# Maximum instantaneous d-shell moment, Sommerfeld coefficient and quasiparticle mass enhancement of crystals that contain boron

We calculated maximum instantaneous d-shell moment, Sommerfeld coefficient and quasiparticle mass enhancement for 9 crystals that contain boron with PBEsol+DMFT, using w2dynamics, and put the results in the table below. For the structures, we started from ones relaxed with r2SCAN. The DMFT results are for the paramagnetic state at 600 K. The mean atomic mass is fixed by the formula alone and isn't an output of the calculations.

| crystal | max. instantaneous moment of a d shell (μB) | Sommerfeld coefficient γ (mJ/(K²·mol of atoms)) | mean atomic mass (u) | mass enhancement |
|---|---|---|---|---|
| VB2 (P6/mmm) | 1.76 | 1.2 | 24.2 | 1.187 |
| Pd2B (I4/mcm) | 0.81 | 0.9 | 74.5 | 1.043 |
| TaVB4 (Pmma) | 1.81 | 1.3 | 45.9 | 1.207 |
| MnB2 (R-3m) | 1.90 | 1.9 | 25.5 | 1.517 |
| VCrB4 (Pmma) | 2.15 | 4.2 | 24.4 | 2.323 |
| VWB2 (Amm2) | 1.75 | 1.3 | 64.1 | 1.122 |
| Ta3NbB4 (Pm-3m) | 1.64 | 0.4 | 84.9 | 1.012 |
| Co2B (I4/mcm) | 1.49 | 10.7 | 42.9 | 1.772 |
| TiB (Cmcm) | 1.57 | 1.3 | 29.3 | 1.139 |

Roughly speaking, crystals with a larger Sommerfeld coefficient tend to have a larger quasiparticle mass enhancement too. It doesn't hold for VWB2 compared with VB2. Its Sommerfeld coefficient is larger (1.3 mJ/(K²·mol of atoms) against 1.2 mJ/(K²·mol of atoms)), yet its quasiparticle mass enhancement, at 1.122, is smaller than that of VB2, at 1.187. Of all the crystals listed, Co2B comes out with the largest Sommerfeld coefficient, 10.7 mJ/(K²·mol of atoms), while Ta3NbB4 has the smallest, 0.4 mJ/(K²·mol of atoms).